# Table of mean nearest-neighbour distance, Fermi velocity and degree of spin polarisation near the Fermi level for crystals of space group Pmmm that contain rhodium

The following mean nearest-neighbour distance, Fermi velocity and degree of spin polarisation near the Fermi level of 10 crystals of space group Pmmm that contain rhodium were calculated with VASP 6.6.1 at the PBEsol level. The calculations cover crystals that may never have been made. They do not show which of them can be prepared.

```
crystal	mean nearest-neighbour distance (Å)	mean Fermi velocity (×10⁵ m/s)	degree of spin polarisation (%)
MnInNiRh	2.655	4.4	6.4
MnGaNiRh	2.544	4.3	2.9
AlCoRh	2.473	3.9	53.2
FeCoPdRh	2.602	3.1	22.1
AlRhRu	2.502	3.0	2.5
FeCoPtRh	2.606	2.9	1.0
TiAlCoRh	2.550	2.9	21.5
AlFePdRh	2.581	2.9	58.0
AlFePtRh	2.618	2.8	69.7
AlFeNiRh	2.530	2.5	68.9
```

The mean nearest-neighbour distance ranges from 2.473 Å for AlCoRh to 2.655 Å for MnInNiRh. In this set, Fermi velocities and mean nearest-neighbour distances vary without any clear connection. The mean nearest-neighbour distance increases steadily through AlFeNiRh 2.530 Å, AlFePdRh 2.581 Å, AlFePtRh 2.618 Å, where a single element descends its group.